## Films with (11-20) faces that contain oxygen: band gap, surface energy, work function and density of states near the Fermi level

Below are band gap, surface energy, work function and density of states near the Fermi level of 8 films with (11-20) faces that contain oxygen. All values were calculated in VASP 6.6.1 with PBEsol.

```
crystal           crystal structure    film  band gap (eV)  surface energy (J/m²)  work function (eV)  DOS within 0.2 eV of the Fermi level (states/eV per atom)
TiCuO2(11-20)                  R-3m   8.7 Å          0.000                    1.2                 3.3                                                      0.516
LiVO2(11-20)                   R-3m   5.5 Å          0.000                    1.3                 3.4                                                      0.100
LiNiSO(11-20)                  P3m1   7.5 Å          0.000                    1.1                 3.6                                                      0.581
ZrHfCO(11-20)                   R3m   4.9 Å          0.000                    2.9                 3.6                                                      0.560
TiAlBi2O6(11-20)                R-3   8.3 Å          0.000                    0.8                 4.1                                                      0.161
InCuO2(11-20)                  P3m1   8.6 Å          0.000                    0.6                 4.7                                                      0.574
MnAsO3(11-20)                   R3m  10.9 Å          0.000                    0.6                 5.4                                                      0.167
ZnCuO2(11-20)                  P3m1   6.4 Å          0.000                    0.9                 5.7                                                      0.617
```

As the work function rises, the surface energy mostly falls. Compared with TiCuO2(11-20), ZrHfCO(11-20) has the larger work function (3.6 eV against 3.3 eV), yet its surface energy of 2.9 J/m² is higher than the 1.2 J/m² of TiCuO2(11-20).